Calculated density of states near the Fermi level, distance to the site's neighbours, substitution energy and change in volume per atom of point defects in crystals that contain platinum

The table lists 6 point defects in crystals that contain platinum with their density of states near the Fermi level, distance to the site's neighbours, substitution energy and change in volume per atom. All values were calculated with BEEF-vdW in VASP.

| crystal | crystal structure | defect | DOS within 0.4 eV of the Fermi level (states/eV per atom) | mean distance to neighbours (Å) | substitution energy (eV) | change in volume (%) |
|---|---|---|---|---|---|---|
| Al3Pt2 | P-3m1 | Pb-doped, cell of 45 atoms | 0.20 | 2.976 | 2.528 | 1.826 |
| Al2Pt | antifluorite | Cd-doped, cell of 24 atoms | 0.39 | 2.713 | 1.300 | 1.915 |
| PtSn2 | fluorite | Au-doped, cell of 24 atoms | 0.43 | 2.932 | 1.052 | 1.650 |
| PtSi | Pnma | Re-doped, cell of 32 atoms | 0.26 | 2.673 | 0.538 | -0.644 |
| AuPt | R-3m | Ni-doped, cell of 32 atoms | 0.77 | 2.854 | 0.291 | -0.711 |
| CuPt7 | Fm-3m | Ni-doped, cell of 32 atoms | 1.28 | 2.752 | -0.069 | -0.952 |

The substitution energy and the change in volume per atom tend to rise together. A higher substitution energy usually comes with a larger change in volume per atom. Compare Pb-doped Al3Pt2 with Cd-doped Al2Pt. The substitution energy is 2.528 eV for Pb-doped Al3Pt2 and 1.300 eV for Cd-doped Al2Pt. The change in volume per atom is 1.826 % for Pb-doped Al3Pt2 and 1.915 % for Cd-doped Al2Pt, so it is smaller for the crystal with the higher substitution energy. Pb-doped Al3Pt2 has the highest substitution energy in the table, 2.528 eV. Ni-doped CuPt7 has the lowest, -0.069 eV. Each defect is neutral. Its energy is given for atoms exchanged with the pure elements.